# Crystals of the NiAs type: lattice parameter c and density of states near the Fermi level

We start from a table of 11 crystals of the NiAs type. For each one it gives the lattice parameter c and density of states near the Fermi level, as calculated with r2SCAN+D3(BJ) in VASP.

```
crystal  c (Å)  DOS within 0.2 eV of the Fermi level (states/eV per atom)
LuS       6.68                                                       0.50
GeC       5.16                                                       0.22
CuTe      5.32                                                       0.46
InTe      7.59                                                       0.30
AsTe      7.47                                                       0.53
AsS       7.10                                                       0.43
GaTe      7.05                                                       0.25
GaSe      6.67                                                       0.27
GaS       6.43                                                       0.28
CuSn      4.98                                                       0.31
AuSn      5.55                                                       0.31
```

In this table, the lattice parameter c and the density of states near the Fermi level show no clear relation. Of the crystals in the table, 3 contain gallium. Their mean density of states near the Fermi level is 0.27 states/eV per atom, compared with 0.38 states/eV per atom for all the others.